Calculated density and mean nearest-neighbour distance of crystals of space group R3m

Take 19 crystals of space group R3m. Their density and mean nearest-neighbour distance, as listed below, were obtained from PET-OMat-S calculations in UPET. Keep in mind that the mean atomic mass is not computed. It is fixed by the formula.

| crystal | mean atomic mass (u) | density (g/cm³) | mean nearest-neighbour distance (Å) |
|---|---|---|---|
| Si2C3 | 18 | 3.1 | 1.7551 |
| MgScGaO4 | 29 | 4.1 | 1.9925 |
| YSc2Al2N5 | 30 | 4.6 | 2.1885 |
| Si13Ge | 31 | 2.5 | 2.3685 |
| Y2ScAlN4 | 38 | 5.1 | 2.2881 |
| MgGaInO4 | 39 | 5.4 | 2.0117 |
| Al2Ga2AsP3 | 45 | 3.5 | 2.3942 |
| GaInCdO4 | 52 | 6.4 | 2.0667 |
| AlCoCu2 | 53 | 7.2 | 2.5061 |
| MgZn3HgS5 | 58 | 4.4 | 2.3883 |
| VTlO3 | 61 | 7.2 | 1.9341 |
| Ga2AsP | 61 | 4.6 | 2.4111 |
| Zn2Cd5S7 | 66 | 4.5 | 2.4765 |
| ZrAgS2 | 66 | 5.6 | 2.6448 |
| InAgS2 | 72 | 5.3 | 2.5516 |
| AlInAs2 | 73 | 4.6 | 2.5282 |
| CoNiPt2Si2 | 94 | 11.3 | 2.3039 |
| InPd2BiSb2 | 130 | 8.8 | 2.8318 |
| In2Au3Sb5 | 143 | 7.4 | 2.7298 |

InPd2BiSb2 has the largest mean nearest-neighbour distance here, 2.8318 Å. Si2C3 has the smallest, 1.7551 Å. The mean atomic mass and the mean nearest-neighbour distance tend to move together. A higher mean atomic mass usually comes with a larger mean nearest-neighbour distance. There can be exceptions. Compare VTlO3 with Si13Ge. The mean atomic mass is 61 u for VTlO3 and 31 u for Si13Ge. The mean nearest-neighbour distance is 1.9341 Å for VTlO3 and 2.3685 Å for Si13Ge. So here the trend breaks, since the mean nearest-neighbour distance of VTlO3 is smaller. CoNiPt2Si2 and AlCoCu2 are another case. Compare the mean atomic mass first: 94 u for CoNiPt2Si2 and 53 u for AlCoCu2. So CoNiPt2Si2 has the higher mean atomic mass. Now the mean nearest-neighbour distance: 2.3039 Å for CoNiPt2Si2 and 2.5061 Å for AlCoCu2. So the mean nearest-neighbour distance of CoNiPt2Si2 is smaller, which goes against the tendency.